# Crystals of space group Cmm2: lattice parameter a, Young's modulus and transverse speed of sound

For 6 crystals of space group Cmm2 we have calculated the lattice parameter a, Young's modulus and transverse speed of sound with SevenNet-0+D3(BJ), using SevenNet 0.13.0, and the results are collected in the following table. Whether all of these crystals can be made is not something calculations of this kind reveal, and some exist only on paper.

```
crystal         a (Å)  Young's modulus (GPa)  transverse speed of sound (km/s)
Ti2SiSnO8      6.4362                    274                               4.6
Zr2SiSnO8      6.5973                    245                               4.1
Hf2SiSnO8      6.5681                    269                               3.6
SiSnPb2O8      6.6394                    181                               3.0
Zn2BeCdTe2Se2  8.3113                     44                               1.7
Zn2CdHgTe2Se2  8.4908                     33                               1.4
```

The lattice parameter a ranges from 6.4362 Å for Ti2SiSnO8 up to 8.4908 Å for Zn2CdHgTe2Se2. Ranking the crystals by their Young's modulus gives precisely the opposite sequence to ranking them by their lattice parameter a. Consider Ti2SiSnO8 6.4362 Å, Zr2SiSnO8 6.5973 Å, Hf2SiSnO8 6.5681 Å. Here one element moves down its group of the periodic table, and the lattice parameter a goes up at some steps and down at others.